## Calculated surface energy, band gap and electron affinity of films with (11-20) faces

Below are calculated values of surface energy, band gap and electron affinity for 8 films with (11-20) faces. The calculations used r2SCAN in VASP 6.6.1.

```
crystal,crystal structure,film,surface energy (J/m²),band gap (eV),electron affinity (eV)
Ge2TeSe(11-20),R3m,8.2 Å,0.3,1.0,4.08
Al3Ga2Sb4P(11-20),R3m,8.5 Å,0.6,1.0,4.04
Ge2SnTe2Se(11-20),P3m1,4.2 Å,0.2,1.1,3.91
AlGa4As5(11-20),R3m,8.1 Å,0.7,1.3,3.97
MnZn4Se5(11-20),R3m,6.1 Å,0.5,1.5,4.00
AlIn2SbAs2(11-20),P3m1,4.3 Å,0.4,1.8,3.59
ZnCdSe2(11-20),P3m1,4.1 Å,0.3,2.8,3.44
LaY3O6(11-20),P3m1,3.7 Å,1.2,3.3,1.34
```

Crystals with a larger band gap mostly have a smaller electron affinity. The tendency has exceptions. MnZn4Se5(11-20) and Ge2SnTe2Se(11-20) do not fit the tendency. The band gap is 1.5 eV for MnZn4Se5(11-20) and 1.1 eV for Ge2SnTe2Se(11-20). The electron affinity is 4.00 eV for MnZn4Se5(11-20) and 3.91 eV for Ge2SnTe2Se(11-20), so the electron affinity of MnZn4Se5(11-20) is larger.